**Elastic constant C12, Young's modulus and minimum optical phonon frequency of crystals that contain carbon**

For 10 crystals that contain carbon, we calculated the elastic constant C12, Young's modulus and minimum optical phonon frequency with PBEsol, using GPAW. The results are collected in the following table. No calculation is involved in the mean atomic mass. It is fixed by the formula.

| crystal | structure | C12 (GPa) | mean atomic mass (u) | Young's modulus (GPa) | min. optical phonon at Γ (cm⁻¹) |
|---|---|---|---|---|---|
| Ca2Y2As2C | P-6m2 | 63.3 | 60.0 | 66.01 | 76.9 |
| ZrHfSiC | P4/mmm | 144.5 | 77.5 | 238.69 | 64.0 |
| TaNbC2 | P-6 | 218.7 | 74.5 | 238.03 | 100.5 |
| Si3GeC2 | P3m1 | 32.1 | 30.2 | 141.48 | 84.2 |
| Sn2PbC3 | P3m1 | 71.1 | 80.1 | 192.23 | 66.8 |
| AlInTeC | R3m | 45.9 | 70.4 | 75.48 | 71.1 |
| Ga2CS | R3m | 69.7 | 45.9 | 136.85 | 98.3 |
| ZrSiC2 | P3m1 | 97.2 | 35.8 | 144.44 | 167.7 |
| Sn5C3 | P-43m | 71.3 | 78.7 | 97.78 | 70.0 |
| Al2CS | P3m1 | 69.8 | 24.5 | 147.31 | 143.9 |

On the whole, a higher Young's modulus tends to come with a higher elastic constant C12. This does not hold for Si3GeC2 and Ca2Y2As2C. The Young's modulus of Si3GeC2 is higher (141.48 GPa against 66.01 GPa), but its elastic constant C12 of 32.1 GPa is lower than the 63.3 GPa of Ca2Y2As2C. Looking at the elastic constant C12 column, the values range from 32.1 GPa for Si3GeC2 up to 218.7 GPa for TaNbC2.